The calculations cover 13 crystals of space group P-3m1 that contain sulfur. They were run with LDA in GPAW 26.7.0. The table collects the resulting densities of states near the Fermi level. Before these calculations, all structures had been relaxed with PBE+D3(BJ). Note the difference in origin: the mean atomic mass is set by the formula, while the other values are calculated.

| crystal | mean atomic mass (u) | DOS within 0.2 eV of the Fermi level (states/eV per atom) |
|---|---|---|
| TiSeS | 52.97 | 0.281 |
| HfVSe2S2 | 75.25 | 0.411 |
| Ga2SeS2 | 56.51 | 0.439 |
| VPtSe2S2 | 78.01 | 0.484 |
| ZrPtSe2S2 | 84.73 | 0.141 |
| ZrVSe2S2 | 60.70 | 0.446 |
| B2TeS2 | 42.67 | 0.284 |
| ReSeS | 99.08 | 0.629 |
| LiMo3S6 | 48.72 | 0.561 |
| TiVS4 | 37.84 | 0.592 |
| TiPtSe2S2 | 77.50 | 0.246 |
| PtSnSe2S2 | 89.31 | 0.135 |
| TaPtSe2S2 | 99.68 | 0.351 |

There is no clear tendency linking the density of states near the Fermi level to the mean atomic mass here. Consider the 5 crystals that contain platinum. Their density of states near the Fermi level averages 0.271 states/eV per atom. For all other crystals, the average is 0.455 states/eV per atom. The density of states near the Fermi level is highest for ReSeS (0.629 states/eV per atom). It is lowest for PtSnSe2S2 (0.135 states/eV per atom).